This record gives calculated change in volume per atom and distance to the site's neighbours for 8 point defects in crystals that contain bismuth. The calculations were run in CP2K 2026.2 with LDA.

```
crystal      crystal structure                      defect  change in volume (%)  mean distance to neighbours (Å)
NaBi2              cubic Laves  Pb-doped, cell of 24 atoms                  0.00                           3.2239
GeBi2Sb2Te7               P3m1                      25% Pb                 -0.05                           3.1578
SnBiSbTe4                  R3m  Pb-doped, cell of 28 atoms                 -0.81                           3.1533
SnBiSbSe4                  R3m  Cl-doped, cell of 28 atoms                  0.33                           3.0563
BiSBr                     Pnma  Cl-doped, cell of 24 atoms                 -0.66                           2.9000
AlCdBiTe                   R3m  Br-doped, cell of 28 atoms                  0.85                           2.8530
GeBi4Te7                 P-3m1  Si-doped, cell of 36 atoms                 -2.04                           2.7945
Ga2InBi2Sb                P3m1  Ge-doped, cell of 24 atoms                  0.97                           2.7678
```

The change in volume per atom did not follow the distance to the site's neighbours in any evident way.